### Crystals that contain carbon: calculated density, volume per atom and band gap

For 17 crystals that contain carbon, the density, volume per atom and band gap were calculated in the unnamed plane-wave code at the r2SCAN+D3(BJ) level and are listed below.

| crystal | density (g/cm³) | volume per atom (Å³) | band gap (eV) |
|---|---|---|---|
| MgH6C2 (P2_1/c) | 1.207 | 8.31 | 4.11 |
| ZnCN2 (I-42d) | 3.405 | 12.85 | 3.89 |
| TeH4CN2 (P2_1/c) | 2.486 | 14.34 | 3.47 |
| H8C16O3 (P2_12_12_1) | 1.545 | 9.88 | 3.09 |
| HgH4C3NCl2 (P-1) | 3.577 | 13.74 | 2.95 |
| TeH2C10O2F4 (P-1) | 2.552 | 12.25 | 2.85 |
| CdCN2 (R-3m) | 4.846 | 13.06 | 2.83 |
| H4SeC7 (Pbca) | 2.045 | 11.30 | 2.71 |
| RuC3Br2O3 (C2/m) | 3.299 | 19.29 | 2.59 |
| TeH8C13 (P2/c) | 1.932 | 11.40 | 2.26 |
| H10C15O2 (P-1) | 1.482 | 9.22 | 1.89 |
| H4C8N (P-1) | 1.444 | 10.10 | 1.53 |
| C4S3Br4 (P-1) | 3.063 | 22.86 | 1.52 |
| H10C14SNO (P2_1/c) | 1.510 | 9.79 | 1.30 |
| Si3CN4 (Pm) | 3.004 | 10.52 | 1.26 |
| YRh3C (Pm-3m) | 9.632 | 14.12 | 0.00 |
| TiV2C2 (R-3m) | 5.542 | 10.41 | 0.00 |

Density and volume per atom tend to rise together here, with some exceptions. Compare TiV2C2 with TeH4CN2. The density of TiV2C2 is higher (5.542 g/cm³ against 2.486 g/cm³), yet its volume per atom (10.41 Å³) is smaller than that of TeH4CN2 (14.34 Å³). Density is the mean atomic mass divided by the volume per atom. With mass in u and volume in Å³, multiplying by 1.6605 gives g/cm³. Of all entries, C4S3Br4 has the largest volume per atom at 22.86 Å³, while MgH6C2 has the smallest at 8.31 Å³. Of the crystals in the table, 10 contain hydrogen. Their mean volume per atom is 11.03 Å³, compared with 14.73 Å³ for the remainder. For C4S3Br4 and Si3CN4, density is almost identical at 3.063 g/cm³ and 3.004 g/cm³, whereas volume per atom differs clearly, at 22.86 Å³ and 10.52 Å³.